### Table of minimum direct gap and electron affinity for films with (100) faces

Calculations with HSE06@PBE in GPAW give the minimum direct gap and electron affinity for each of the 7 films with (100) faces in the table. The structures used here come from an earlier relaxation with PBE.

| crystal | crystal structure | film | minimum direct gap (eV) | electron affinity (eV) |
|---|---|---|---|---|
| Ga2InAsP2(100) | Imm2 | 6.1 Å | 1.60 | 4.4 |
| ZrGeO4(100) | I-4m2 | 5.8 Å | 4.29 | 3.5 |
| Ga2AsP(100) | C2/m | 6.6 Å | 2.27 | 3.6 |
| AlGa2As3(100) | Imm2 | 6.1 Å | 1.49 | 4.6 |
| SrI2(100) | Pnma | 18.9 Å | 4.75 | 2.1 |
| Si3Ge(100) | P2/m | 12.8 Å, H-capped | 1.63 | 3.5 |
| KAlF4(100) | I-4m2 | 18.3 Å | 8.30 | 2.5 |

With 4.6 eV, the electron affinity of AlGa2As3(100) is the largest in the table. The electron affinity of SrI2(100), 2.1 eV, is the smallest. On the whole, the electron affinity and the minimum direct gap move in opposite directions: where the electron affinity is larger, the minimum direct gap is mostly smaller. An exception can be seen in Ga2AsP(100) and Si3Ge(100). With an electron affinity of 3.6 eV against 3.5 eV, Ga2AsP(100) has the larger electron affinity, and still its minimum direct gap is larger: 2.27 eV against 1.63 eV for Si3Ge(100).